**Calculated degree of spin polarisation near the Fermi level, volume per atom and density for crystals with the cubic perovskite structure**

This table lists the degree of spin polarisation near the Fermi level, volume per atom and density of 6 crystals with the cubic perovskite structure. All values were calculated with PBEsol in Quantum ESPRESSO.

```
crystal  degree of spin polarisation (%)  volume per atom (Å³)  density (g/cm³)
KCoF3                              99.99                13.056            3.943
LaCoO3                             80.17                10.835            7.535
KFeF3                             100.00                13.575            3.717
CaRuO3                              5.50                11.595            5.418
LaVO3                              22.95                11.339            6.966
LaFeS3                             69.24                18.309            5.277
```

The volume per atom and the density mostly move in opposite directions here. Where the volume per atom is larger, the density is usually lower. LaFeS3 and KCoF3 break the pattern. LaFeS3 has the larger volume per atom, at 18.309 Å³ against 13.056 Å³. Its density, 5.277 g/cm³, is higher than the 3.943 g/cm³ of KCoF3. The crystal LaFeS3 has the larger volume per atom, yet it is the denser of the two. The reason is atomic mass. Its atoms weigh 58.2 u on average, against 31.0 u for KCoF3. Density is mean atomic mass over volume per atom, so the heavier atoms more than make up for the extra room. The mean volume per atom is 11.256 Å³ for the 3 crystals that contain oxygen. It is 14.980 Å³ for all the others. Of all crystals here, LaFeS3 has the largest volume per atom: 18.309 Å³. LaCoO3 has the smallest volume per atom: 10.835 Å³.